### Computed minimum optical phonon frequency, mean nearest-neighbour distance, maximum zone-centre phonon frequency without LO shift and density of crystals of space group P-43m

The table lists the minimum optical phonon frequency, mean nearest-neighbour distance, maximum zone-centre phonon frequency without LO shift and density of 8 crystals of space group P-43m, calculated with MACE-MPA-0 in MACE 0.3.16.

| crystal | min. optical phonon at Γ (cm⁻¹) | mean nearest-neighbour distance (Å) | max. phonon at Γ, no LO shift (cm⁻¹) | density (g/cm³) |
|---|---|---|---|---|
| Ta4GeC3 | 49 | 2.161 | 591.3 | 10.58 |
| In7Au4Sn | 49 | 2.901 | 131.3 | 9.43 |
| Ga3In5Au4 | 36 | 2.810 | 147.8 | 9.36 |
| In7Cu4Sn | 53 | 2.775 | 139.3 | 7.38 |
| In7Ag4Sn | 49 | 2.914 | 129.2 | 7.37 |
| Cu4SeO | −60 | 1.920 | 508.3 | 5.45 |
| Mg4VN4 | 171 | 2.047 | 577.9 | 3.06 |
| CuBC4N4 | 106 | 1.278 | 2289.1 | 1.92 |

- A higher maximum zone-centre phonon frequency without LO shift usually goes with a smaller mean nearest-neighbour distance in this set.
- Compare Ta4GeC3 and Cu4SeO. The maximum zone-centre phonon frequency without LO shift of Ta4GeC3 is higher, 591.3 cm⁻¹ against 508.3 cm⁻¹, yet its mean nearest-neighbour distance of 2.161 Å is larger than the 1.920 Å of Cu4SeO.
- The 4 crystals that contain indium have a mean maximum zone-centre phonon frequency without LO shift of 136.9 cm⁻¹, the others 991.6 cm⁻¹.
- The maximum zone-centre phonon frequency without LO shift ranges from 129.2 cm⁻¹ for In7Ag4Sn up to 2289.1 cm⁻¹ for CuBC4N4.
- Within one group the maximum zone-centre phonon frequency without LO shift changes direction along the series In7Cu4Sn 139.3 cm⁻¹, In7Ag4Sn 129.2 cm⁻¹, In7Au4Sn 131.3 cm⁻¹.

The table lists imaginary phonon frequencies as negative values. Any such value shows that the structure is unstable in the form given here.